This table lists the maximum gap near the Fermi level and maximum atomic spin moment of 6 point defects in crystals that contain chlorine. All values were calculated with r2SCAN+D3(BJ) in the unnamed code. All structures had already been relaxed with PBE+D3(BJ). The calculations here used those structures.

| crystal | crystal structure | defect | max. gap near the Fermi level (eV) | max. spin moment of an atom (μB) |
|---|---|---|---|---|
| Ta2Br5Cl3 | Cm | Li interstitial, cell of 31 atoms | 0.83 | 0.155 |
| Nb2Br5Cl3 | Cm | Cl vacancy (site 2 of 3), cell of 29 atoms | 0.85 | 0.148 |
| Zr2TiSnN4Cl4 | Fmm2 | Sb-doped, cell of 36 atoms | 0.94 | 0.109 |
| HfNCl | R-3m | C-doped, +1.6% biaxial strain in the (0001) plane, cell of 24 atoms | 1.42 | 0.418 |
| Cd2BrCl3 | P3m1 | O-doped, cell of 24 atoms | 2.25 | 0.855 |
| VBrCl | Cm | Cl-on-Br antisite, cell of 36 atoms | 2.26 | 2.426 |

A rough rule holds in this set. A larger maximum gap near the Fermi level tends to come with a larger maximum atomic spin moment. Treat it as a tendency only. Here is a case that breaks the rule. Sb-doped Zr2TiSnN4Cl4 has a maximum gap near the Fermi level of 0.94 eV, the Li interstitial in Ta2Br5Cl3 one of 0.83 eV. So the maximum gap near the Fermi level is larger for Sb-doped Zr2TiSnN4Cl4. Its maximum atomic spin moment is 0.109 μB, though, and that is smaller than 0.155 μB for the Li interstitial in Ta2Br5Cl3.

Look at one pair: O-doped Cd2BrCl3 and the Cl-on-Br antisite in VBrCl. The maximum gap near the Fermi level hardly differs (2.25 eV, 2.26 eV). The maximum atomic spin moment differs a good deal (0.855 μB, 2.426 μB). Start with the extremes. The Cl-on-Br antisite in VBrCl has the largest maximum gap near the Fermi level in the table, at 2.26 eV. The Li interstitial in Ta2Br5Cl3 has the smallest, at 0.83 eV.